Calculation of entropy at 298 K, formation energy and refractive index for crystals that contain potassium

In the table, calculated values of the entropy at 298 K, formation energy and refractive index are given for 8 crystals that contain potassium. The calculations were performed with VASP at the PBEsol level.

\begin{tabular}{lrrr}
\hline
crystal & entropy at 298 K (J/(K·mol of atoms)) & formation energy (eV/atom) & long-wavelength refractive index \\
\hline
K4Li4TeS3 (I4mm) & 32 & -1.183 & 1.995 \\
KTcO4 (I4\_1/a) & 27 & -1.809 & 1.679 \\
CsK3Cl4 (Pm-3m) & 46 & -1.957 & 1.552 \\
KTaO3 (cubic perovskite) & 22 & -2.762 & 2.356 \\
KMgF3 (cubic perovskite) & 25 & -3.321 & 1.448 \\
RbKTe (half-Heusler) & 52 & -0.985 & 1.879 \\
KNa7Se4 (P-43m) & 38 & -1.026 & 1.979 \\
K4Li4SeS3 (I4mm) & 30 & -1.244 & 1.961 \\
\hline
\end{tabular}

Of all entries, RbKTe has the highest formation energy and KMgF3 the lowest, with -0.985 eV/atom and -3.321 eV/atom respectively. The entropy at 298 K and the formation energy are found to rise together in most cases. CsK3Cl4 goes against this: its entropy at 298 K is higher than that of K4Li4TeS3 (46 J/(K·mol of atoms) against 32 J/(K·mol of atoms)), yet its formation energy is lower (-1.957 eV/atom against -1.183 eV/atom).